### Density and mean nearest-neighbour distance of crystals of space group P2_1/c that contain oxygen: calculated values

Please find below the density and mean nearest-neighbour distance of 11 crystals of space group P2_1/c that contain oxygen, which I calculated with MACE-MPA-0 in MACE 0.3.16. I should add that the mean atomic mass comes from the formula, not from the calculations.

| crystal | density (g/cm³) | mean atomic mass (u) | mean nearest-neighbour distance (Å) |
|---|---|---|---|
| K6Si2O7 | 2.511 | 27 | 2.0814 |
| TiTe2O6 | 4.370 | 44 | 1.9106 |
| HfO2 | 9.912 | 70 | 2.0804 |
| RbPH2O4 | 2.667 | 23 | 1.4617 |
| TiVO4 | 4.269 | 27 | 1.9463 |
| La2NiSnO6 | 6.909 | 55 | 2.1537 |
| VWO4 | 7.095 | 50 | 1.9922 |
| MgSc2ZrO6 | 4.376 | 30 | 2.0633 |
| TiSnPb2O6 | 8.529 | 68 | 2.1267 |
| TiO2 | 4.434 | 27 | 1.9219 |
| SrMgO4 | 3.882 | 29 | 1.7572 |

The density and the mean atomic mass tend to rise together: crystals with a higher density mostly show a higher mean atomic mass. This does not hold for TiO2 and TiTe2O6. The density of TiO2 is higher, at 4.434 g/cm³ against 4.370 g/cm³, but its mean atomic mass is lower, at 27 u against 44 u. The density ranges from 2.511 g/cm³ for K6Si2O7 to 9.912 g/cm³ for HfO2.

The calculations do not establish that all of these crystals can be made. Some of them have so far been described only on paper.